# Table of effective electron mass, maximum zone-centre phonon frequency without LO shift, minimum direct gap and minimum optical phonon frequency for crystals that contain sodium

I calculated the effective electron mass, maximum zone-centre phonon frequency without LO shift, minimum direct gap and minimum optical phonon frequency of 18 crystals that contain sodium with r2SCAN, using the unnamed plane-wave code, and the table lists the results.

| crystal | structure | electron mass (mₑ) | max. phonon at Γ, no LO shift (cm⁻¹) | minimum direct gap (eV) | min. optical phonon at Γ (cm⁻¹) |
|---|---|---|---|---|---|
| NaHO | P2_1/m | 0.51 | 3805.78 | 3.692 | -261 |
| Na2CO3 | C2/m | 0.61 | 1457.55 | 4.884 | -58 |
| KNaNb2O6 | R3m | 0.78 | 924.00 | 2.769 | -41 |
| NaCuTe | P4/nmm | 0.14 | 165.88 | 1.232 | -29 |
| NaGa2AgTe4 | I-4 | 0.14 | 205.66 | 1.185 | 27 |
| NaLi3H8N4 | C2 | 0.53 | 3491.76 | 3.276 | 27 |
| Na4HgAs2 | R-3m | 0.20 | 232.04 | 1.114 | 32 |
| Na2MoO4 | Cmcm | 4.33 | 926.94 | 4.895 | 34 |
| NaZn2AlTe4 | I-42m | 0.16 | 312.02 | 1.718 | 43 |
| Na2SrCdSb2 | Pmc2_1 | 0.10 | 190.98 | 0.643 | 46 |
| ThNaCuS3 | Cmcm | 1.14 | 315.16 | 2.200 | 49 |
| Na3PSe2S2 | Fmm2 | 0.63 | 544.89 | 2.004 | 71 |
| BaNa2SiS4 | I-42m | 0.48 | 503.69 | 3.346 | 84 |
| NaAlS2 | I-42d | 0.30 | 451.31 | 4.356 | 100 |
| Na2MoO4 | spinel | 4.83 | 909.78 | 4.875 | 121 |
| NaLuS2 | R-3m | 0.51 | 290.06 | 3.667 | 123 |
| Na3BiO4 | I-42m | 0.53 | 631.67 | 2.064 | 137 |
| NaBiO3 | R3c | 0.66 | 652.24 | 0.790 | 151 |

Where one crystal has a larger effective electron mass than another, its maximum zone-centre phonon frequency without LO shift is usually higher too. Compare ThNaCuS3 and NaHO. Although the effective electron mass of ThNaCuS3 (1.14 mₑ) is larger than that of NaHO (0.51 mₑ), the maximum zone-centre phonon frequency without LO shift of ThNaCuS3 (315.16 cm⁻¹) is lower than that of NaHO (3805.78 cm⁻¹). The 7 crystals that contain oxygen have a mean effective electron mass of 1.75 mₑ. The others average 0.39 mₑ. No crystal here exceeds the effective electron mass of Na2MoO4 (spinel), which is 4.83 mₑ, and none falls below that of Na2SrCdSb2, which is 0.10 mₑ.

The phonon frequencies below follow the usual convention: an imaginary frequency is printed as a negative number. A single negative value is enough to show that this form of the structure is not stable.